## Computed band gap and formation energy for crystals that contain oxygen

For 9 crystals that contain oxygen, the band gap and formation energy were calculated with PBE, using SIESTA, and are collected in the table. No calculation is involved in the mean atomic mass, which is fixed by the formula.

| crystal | band gap (eV) | formation energy (eV/atom) | mean atomic mass (u) |
|---|---|---|---|
| Ba2Au3Sb3O8 (R32) | 0.0 | -1.05 | 84.93 |
| LiNiO2 (I4_1/amd) | 0.0 | -1.32 | 24.41 |
| GaHO2 (P2_13) | 2.3 | -1.46 | 25.68 |
| ZnBeO2 (P3m1) | 1.2 | -1.97 | 26.60 |
| Ti2SiPbO6 (P4/mmm) | 1.7 | -2.20 | 42.70 |
| LiHf2BiO6 (C2/m) | 3.2 | -2.58 | 66.89 |
| Ba3ZrTiSnO9 (Amm2) | 2.5 | -2.96 | 54.25 |
| KScHf2O6 (Amm2) | 3.4 | -3.15 | 53.70 |
| Sr2CaTi3O9 (Cmmm) | 1.8 | -3.27 | 33.53 |

Where the band gap is larger, the formation energy is usually lower. An exception is seen for LiHf2BiO6 and Sr2CaTi3O9: LiHf2BiO6 has the larger band gap of the two (3.2 eV against 1.8 eV), yet its formation energy is higher (-2.58 eV/atom against -3.27 eV/atom). Another exception is found for GaHO2 and Ti2SiPbO6. Although GaHO2 has the larger band gap (2.3 eV against 1.7 eV), its formation energy of -1.46 eV/atom is higher than that of Ti2SiPbO6 (-2.20 eV/atom).